Each row is one of 10 crystals of four elements. The Debye temperature and volume per atom come from calculations with PET-MAD-S 1.6. The program was UPET 0.3.1.

| crystal | elastic Debye temperature (K) | volume per atom (Å³) |
|---|---|---|
| TaV2Si3C6 (P3m1) | 685.7 | 11.3 |
| Sc3Ga2InN6 (C2) | 662.5 | 10.9 |
| TaWSi3Ge (Cm) | 506.5 | 14.3 |
| BaSrHf2O6 (P4/mmm) | 495.8 | 14.2 |
| NaCo2AgO4 (C2/m) | 450.8 | 9.9 |
| TiRuWC (P-6m2) | 432.6 | 12.6 |
| Si4Ge4PbC (Cm) | 371.6 | 20.2 |
| Al3GaSb2As2 (Pm) | 309.1 | 26.0 |
| Zn8Te3Se2S3 (Pm) | 275.6 | 23.6 |
| GaIn2Sb2P (Cm) | 241.5 | 29.5 |

The highest Debye temperature belongs to TaV2Si3C6, with 685.7 K. The lowest Debye temperature belongs to GaIn2Sb2P, with 241.5 K. Here Debye temperature and volume per atom mostly move in opposite directions. A higher Debye temperature usually comes with a smaller volume per atom. TaV2Si3C6 and NaCo2AgO4 break the pattern. With 685.7 K against 450.8 K, TaV2Si3C6 has the higher Debye temperature. Its volume per atom of 11.3 Å³ is larger than the 9.9 Å³ of NaCo2AgO4.